Volume per atom and formation energy, calculated with SevenNet-0 in SevenNet, for 9 crystals of space group P6_222. Values are below. The mean atomic mass column comes from the formula, not from the calculations.

```
crystal,mean atomic mass (u),volume per atom (Å³),formation energy (eV/atom)
WSn2,140,19.993,0.65
WAs2,111,16.046,0.31
WGe2,110,15.380,0.01
Al2W,79,15.479,-0.20
TaGe2,109,16.416,-0.26
TaSi2,79,14.678,-0.48
MoSi2,51,13.559,-0.53
SnO2,50,23.387,-1.28
TiO2,27,20.138,-3.05
```

For volume per atom, SnO2 is at the top with 23.387 Å³ and MoSi2 at the bottom with 13.559 Å³. In this table, volume per atom does not track formation energy in any visible way.